We computed the band gaps of 13 crystals that contain hafnium with LDA in GPAW 26.7.0. The values are listed below. We did not relax the structures again. They had already been relaxed with PBE. The mean atomic mass is given for reference. It depends only on the formula and was not computed.

| crystal | structure | band gap (eV) | mean atomic mass (u) |
|---|---|---|---|
| ZrHfO4 | Pmmn | 4.079 | 56 |
| HfO2 | Pbca | 3.811 | 70 |
| ZrHf2TiO8 | Amm2 | 2.708 | 52 |
| HfSnPb2O6 | Fm-3m | 2.384 | 81 |
| HfPbO3 | cubic perovskite | 2.288 | 87 |
| HfTiO4 | Pmmn | 2.234 | 48 |
| MgHfO3 | I4/mcm | 1.994 | 50 |
| HfTi2GeO8 | P2/m | 1.562 | 40 |
| Sr2HfPbO6 | P4/m | 1.242 | 66 |
| HfMn4Al8 | I4/mmm | 0.000 | 47 |
| HfNbO4 | P-4m2 | 0.000 | 56 |
| Hf2Ni2Si3Ge | Pm | 0.000 | 79 |
| Hf3TiSi2Ge2 | Fmmm | 0.000 | 98 |

The 10 crystals that contain oxygen have a mean band gap of 2.230 eV, compared with 0.000 eV for the remaining crystals. No clear trend links the band gap to the mean atomic mass in this table.

Band gaps calculated with LDA are usually smaller than measured ones.